Calculated values of mean nearest-neighbour distance and minimum optical phonon frequency for a set of crystals that contain copper

For this table we calculated the mean nearest-neighbour distance and minimum optical phonon frequency of 12 crystals that contain copper, using PBEsol as implemented in VASP 6.6.1.

| crystal | structure | mean nearest-neighbour distance (Å) | min. optical phonon at Γ (cm⁻¹) |
|---|---|---|---|
| MgCuO2 | P-4m2 | 1.95 | 201.96 |
| Ni2CuSi | Heusler | 2.41 | 196.97 |
| LiCu2Ge | Heusler | 2.52 | 127.46 |
| Nb2AlCu | Pmmm | 2.71 | 111.67 |
| Li2VCuS4 | P-42m | 2.25 | 73.88 |
| AlCu2Ag | P-3m1 | 2.59 | 73.44 |
| Ni4CuAgSn2 | P4/mmm | 2.57 | 60.40 |
| Cu2TeS | I-42d | 2.29 | 55.90 |
| TlCu4S3 | P4/mmm | 2.42 | 31.95 |
| K2ScCuI6 | Fm-3m | 3.04 | −35.15 |
| RbMgCuF4 | P4/mmm | 2.15 | −56.60 |
| CsCuCl2 | Cmcm | 2.54 | −81.64 |

The mean nearest-neighbour distance spans from 1.95 Å for MgCuO2 up to 3.04 Å for K2ScCuI6. Knowing the minimum optical phonon frequency of a crystal here tells you little about its mean nearest-neighbour distance.

The phonon frequencies are listed below. Any negative number here marks an imaginary frequency, which shows that the structure is unstable in this form.